Calculated density and density of states near the Fermi level for crystals that contain antimony

Using the unnamed code with HISS, we obtained the density and density of states near the Fermi level of 13 crystals that contain antimony, listed in the table below. Unlike the other columns, the mean atomic mass comes from the formula and not from the calculations.

| crystal | structure | density (g/cm³) | DOS within 0.2 eV of the Fermi level (states/eV per atom) | mean atomic mass (u) |
|---|---|---|---|---|
| In2Au2SnSb | P-4m2 | 9.76 | 0.33 | 144.01 |
| In2Cu2SnSb | P-4m2 | 7.56 | 0.32 | 99.53 |
| Gd4BiSbO4 | P4/mmm | 8.26 | 0.11 | 102.37 |
| Y3Sb2S | P-3m1 | 5.64 | 0.25 | 90.38 |
| Lu3Sb2S | P-3m1 | 8.82 | 0.23 | 133.41 |
| Sr2NiCuSb2 | P-6m2 | 5.82 | 0.20 | 90.17 |
| Sc3Sb2S | P-3m1 | 5.06 | 0.26 | 68.41 |
| In2Ag2SnSb | P-4m2 | 7.58 | 0.34 | 114.31 |
| La3Sb2S | P-3m1 | 6.07 | 0.30 | 115.39 |
| InSb | R-3m | 7.12 | 0.53 | 118.29 |
| Ti3SbO2 | P-3m1 | 6.57 | 0.49 | 49.56 |
| Gd4BiSbC4 | P4/mmm | 8.13 | 0.24 | 100.78 |
| In2Ni2SnSb | P-4m2 | 8.35 | 0.31 | 97.92 |

Sorting the crystals by density of states near the Fermi level gives no recognizable pattern in the mean atomic mass. Along Sc3Sb2S 0.26 states/eV per atom, Y3Sb2S 0.25 states/eV per atom, La3Sb2S 0.30 states/eV per atom, where a single element moves down its group, the density of states near the Fermi level shows no steady trend.